### Calculated density of states near the Fermi level and volume per atom for crystals of two elements

The table lists 18 crystals of two elements with their density of states near the Fermi level and volume per atom. All values were calculated with TM in VASP 6.6.1.

```
crystal  structure  DOS within 0.2 eV of the Fermi level (states/eV per atom)  volume per atom (Å³)
AuSn4       I4_1/a                                                       0.49                24.762
TiSi2         Fddd                                                       0.36                13.751
AlCu3       P4/mmm                                                       0.30                11.883
ScGa2       P6/mmm                                                       0.37                17.088
TiGe     NiAs type                                                       0.50                17.534
TaPt          Pmma                                                       0.79                16.027
ScAl2       P6/mmm                                                       0.38                17.960
Ag3Sn         Pmmn                                                       0.25                18.163
Hf5Se4        I4/m                                                       0.43                20.580
Zr3C2         R-3m                                                       0.42                15.482
ScB2        P6/mmm                                                       0.30                 9.929
CuPd     CsCl type                                                       0.96                13.040
ZnSe     rock salt                                                       0.30                18.354
Ta4Al3      P6/mmm                                                       0.80                16.413
Sn7C         P-43m                                                       0.33                29.095
W2Si         P-31m                                                       0.41                17.463
MoC        WC type                                                       0.21                10.280
AlFe3        Fm-3m                                                       0.87                11.452
```

Knowing the density of states near the Fermi level of a crystal in this table does not tell us much about its volume per atom.